Transverse speed of sound, density, longitudinal speed of sound and formation energy computed for crystals of three elements

For this table I ran MACE 0.3.16 with MACE-MPA-0+D3(BJ) on 17 crystals of three elements and took their transverse speed of sound, density, longitudinal speed of sound and formation energy from the output.

| crystal | structure | transverse speed of sound (km/s) | density (g/cm³) | longitudinal speed of sound (km/s) | formation energy (eV/atom) |
|---|---|---|---|---|---|
| TiSiO4 | Cmmm | 6.1 | 4.26 | 10.54 | -3.026 |
| Pb2CO6 | C2 | 1.8 | 7.91 | 3.73 | -1.066 |
| NaAgO | P4/mmm | 2.5 | 5.26 | 4.19 | -0.836 |
| LiTaO3 | R3c | 3.5 | 7.41 | 5.78 | -2.926 |
| YSbO4 | P2/c | 3.4 | 5.92 | 5.96 | -2.635 |
| NaLiS2 | P-3m1 | 2.3 | 2.12 | 4.79 | -0.976 |
| Ge3N2O3 | Cmcm | 3.9 | 5.59 | 6.91 | -1.028 |
| Mg2SnSe3 | Immm | 2.5 | 4.97 | 4.52 | -0.982 |
| Al4GaP5 | Imm2 | 4.0 | 2.74 | 7.54 | -0.548 |
| Zn3CdO4 | R3m | 2.3 | 5.88 | 5.22 | -1.434 |
| TaNbSb2 | Imm2 | 2.8 | 10.31 | 5.09 | -0.061 |
| LiCu7O4 | P2/m | 1.3 | 5.64 | 4.78 | -0.594 |
| TaNbN2 | Imm2 | 3.7 | 11.67 | 7.18 | -1.117 |
| GaInSb2 | R3m | 1.9 | 5.60 | 3.67 | -0.062 |
| ZrPdSn | half-Heusler | 2.4 | 8.32 | 4.81 | -0.782 |
| MgTiO3 | C2/m | 4.3 | 3.77 | 8.16 | -3.117 |
| Cu3AgO2 | R-3m | 0.9 | 6.57 | 3.87 | -0.353 |

The longitudinal speed of sound ranges from 3.67 km/s for GaInSb2 up to 10.54 km/s for TiSiO4. As far as I can see, transverse speed of sound and longitudinal speed of sound tend to rise together here. One case that goes against this is NaAgO and NaLiS2: NaAgO has the higher transverse speed of sound of the two (2.5 km/s against 2.3 km/s), yet its longitudinal speed of sound of 4.19 km/s is lower than the 4.79 km/s of NaLiS2.